For 7 point defects in crystals that contain nitrogen, the table gives the distance to the site's neighbours, density of states near the Fermi level and substitution energy as calculated in the unnamed code at the PBEsol level.

\begin{tabular}{lrrrrr}
\hline
crystal & crystal structure & defect & mean distance to neighbours (Å) & DOS within 0.4 eV of the Fermi level (states/eV per atom) & substitution energy (eV) \\
\hline
Ga2In2AsN3 & R3m & Pb-doped, cell of 32 atoms & 2.29 & 0.126 & 1.962 \\
NbN & WC type & La-doped, cell of 36 atoms & 2.39 & 0.230 & 3.743 \\
ZrN & rock salt & Ag-doped, cell of 54 atoms & 2.40 & 0.290 & 5.476 \\
Hf2TiN3 & P2\_1/m & O-doped, cell of 24 atoms & 2.29 & 0.358 & -1.070 \\
W2N3 & – & C-doped, sheet, cell of 35 atoms & 2.02 & 0.397 & 2.446 \\
MoN & P6\_3mc & Cr-doped, cell of 32 atoms & 2.10 & 0.426 & 0.081 \\
Ta2CN & Cmc2\_1 & O-doped, cell of 32 atoms & 2.26 & 0.470 & -1.668 \\
\hline
\end{tabular}

Of all entries, Ag-doped ZrN has the largest distance to the site's neighbours (2.40 Å) and C-doped W2N3 the smallest distance to the site's neighbours (2.02 Å). The density of states near the Fermi level and the distance to the site's neighbours tend to move in opposite directions: a higher density of states near the Fermi level usually comes with a smaller distance to the site's neighbours. Ag-doped ZrN and Pb-doped Ga2In2AsN3 run counter to this tendency. The density of states near the Fermi level of Ag-doped ZrN (0.290 states/eV per atom) exceeds that of Pb-doped Ga2In2AsN3 (0.126 states/eV per atom), whereas the distance to the site's neighbours of Ag-doped ZrN (2.40 Å) is larger than that of Pb-doped Ga2In2AsN3 (2.29 Å).

The defects carry no charge. Atoms removed or added are exchanged with the pure elements.